### Distance to the site's neighbours, change in volume per atom and maximum gap near the Fermi level calculated for gallium-doped crystals

The following table gathers 13 gallium-doped crystals. For each of them, the distance to the site's neighbours, change in volume per atom and maximum gap near the Fermi level were obtained by calculation with r2SCAN in the unnamed plane-wave code.

| crystal | crystal structure | defect | mean distance to neighbours (Å) | change in volume (%) | max. gap near the Fermi level (eV) |
|---|---|---|---|---|---|
| ZnCu2GeS4 | I-42m | Ga-doped, cell of 40 atoms | 2.29 | 0.06 | 0.86 |
| CdAg2GeTe4 | I-42m | Ga-doped, cell of 32 atoms | 2.63 | -0.40 | 0.21 |
| SiO2 | Ibam | Ga-doped, cell of 54 atoms | 1.80 | 1.22 | 5.95 |
| Sc6TeO12 | R-3 | Ga-doped, cell of 38 atoms | 2.07 | -0.64 | 4.17 |
| LiH | rock salt | Ga-doped, cell of 54 atoms | 2.23 | 4.41 | 1.81 |
| In6As5P | P3m1 | Ga-doped, cell of 48 atoms | 2.48 | -0.91 | 0.21 |
| MgZn3O4 | Cm | Ga-doped, −2.4% biaxial strain in the (11-20) plane, cell of 32 atoms | 1.88 | 0.54 | 1.39 |
| ZnAg2SiO4 | Pc | Ga-doped, cell of 32 atoms | 1.84 | 0.59 | 0.98 |
| MgZn3Hg2S6 | Cm | Ga-doped, cell of 24 atoms | 2.32 | 1.68 | 1.36 |
| Al2AsP | P3m1 | Ga-doped, cell of 48 atoms | 2.42 | -0.03 | 1.82 |
| Mg2GeO4 | spinel | Ga-doped, cell of 56 atoms | 1.87 | 0.56 | 4.09 |
| Ba2In2O5 | Ima2 | Ga-doped, cell of 36 atoms | 2.14 | -1.91 | 1.47 |
| ZnTe | P6_422 | Ga-doped, cell of 24 atoms | 2.81 | 1.34 | 0.42 |

Compare Ga-doped ZnAg2SiO4 and Ga-doped Mg2GeO4, whose distance to the site's neighbours values, 1.84 Å and 1.87 Å, nearly coincide. The maximum gap near the Fermi level is 0.98 eV for Ga-doped ZnAg2SiO4 and 4.09 eV for Ga-doped Mg2GeO4, a clear difference. On the whole, the maximum gap near the Fermi level is smaller where the distance to the site's neighbours is larger. This is a tendency, not a strict law. The tendency does not hold for Ga-doped Al2AsP and Ga-doped ZnAg2SiO4. Here the crystal with the larger distance to the site's neighbours, Ga-doped Al2AsP (2.42 Å against 1.84 Å), has the larger maximum gap near the Fermi level: 1.82 eV against 0.98 eV. Averaged over the 6 crystals that contain oxygen, the maximum gap near the Fermi level comes to 3.01 eV, compared with 0.96 eV for the rest.